# Crystals of space group Pmn2_1: density, Young's modulus, minimum optical phonon frequency and volume per atom

This table gives calculated values of density, Young's modulus, minimum optical phonon frequency and volume per atom for 10 crystals of space group Pmn2_1. The calculations were done with MACE-MPA-0 in MACE.

| crystal | density (g/cm³) | Young's modulus (GPa) | min. optical phonon at Γ (cm⁻¹) | volume per atom (Å³) |
|---|---|---|---|---|
| Ba2CdHgO4 | 7.4 | 73.4 | 29.47 | 18.319 |
| TiCu2Mo | 8.0 | 91.9 | 54.35 | 14.129 |
| MnCoSeC | 6.9 | 96.8 | 84.50 | 12.336 |
| ScVAlAs | 4.9 | 117.5 | 83.39 | 16.698 |
| NiCu2Sn | 9.1 | 118.3 | 85.97 | 13.822 |
| AlNi2As | 6.7 | 124.8 | 106.50 | 13.534 |
| Ni2SiAs | 7.0 | 154.0 | 103.21 | 13.157 |
| ZrNiSi2 | 6.0 | 174.8 | 109.05 | 14.284 |
| CoPdSi2 | 7.0 | 186.2 | 99.94 | 13.209 |
| PdRuSi2 | 7.7 | 215.3 | 98.68 | 14.182 |

The minimum optical phonon frequency ranges from 29.47 cm⁻¹ for Ba2CdHgO4 up to 109.05 cm⁻¹ for ZrNiSi2. There is a tendency here: the higher the minimum optical phonon frequency, the higher the Young's modulus. It does not hold for every pair. Compare AlNi2As with PdRuSi2. Although AlNi2As has the higher minimum optical phonon frequency of the two (106.50 cm⁻¹ and 98.68 cm⁻¹), its Young's modulus of 124.8 GPa is lower than the 215.3 GPa of PdRuSi2. If we pick out the 4 crystals that contain silicon, their average minimum optical phonon frequency is 102.72 cm⁻¹. For the others, it is 74.03 cm⁻¹.